We calculated the mean nearest-neighbour distance and density of 10 crystals that contain technetium with MACE-MPA-0 in MACE 0.3.16. The results are collected in the table. The column with the mean atomic mass follows from the formula alone.

\begin{tabular}{lrrr}
\hline
crystal & mean nearest-neighbour distance (Å) & density (g/cm³) & mean atomic mass (u) \\
\hline
SrCaScTcO6 (F-43m) & 2.143 & 4.7 & 36.56 \\
TcO2 (P2\_1/c) & 1.962 & 6.6 & 43.00 \\
TcO2 (I4\_1/amd) & 1.980 & 5.8 & 43.00 \\
AgTcO4 (I4\_1/a) & 1.881 & 5.0 & 44.81 \\
Ag2ReTcO8 (I-4) & 1.883 & 5.7 & 52.25 \\
ReTcB4 (C2/m) & 1.953 & 10.0 & 54.41 \\
TcN (Pm-3m) & 2.025 & 8.4 & 55.50 \\
NiTc (P4/mmm) & 2.569 & 10.3 & 77.85 \\
CoTc (P4/mmm) & 2.598 & 10.4 & 77.97 \\
TcW3 (Pm-3n) & 2.561 & 17.5 & 162.13 \\
\hline
\end{tabular}

In general, the density is higher where the mean atomic mass is higher. Ag2ReTcO8 does not follow this tendency: its mean atomic mass is higher than that of TcO2 (P2_1/c) (52.25 u compared with 43.00 u), yet its density is lower (5.7 g/cm³ compared with 6.6 g/cm³). Because its volume per atom of 15.28 Å³ exceeds the 10.82 Å³ of TcO2 (P2_1/c), Ag2ReTcO8 has the lower density, although its atoms are heavier on average.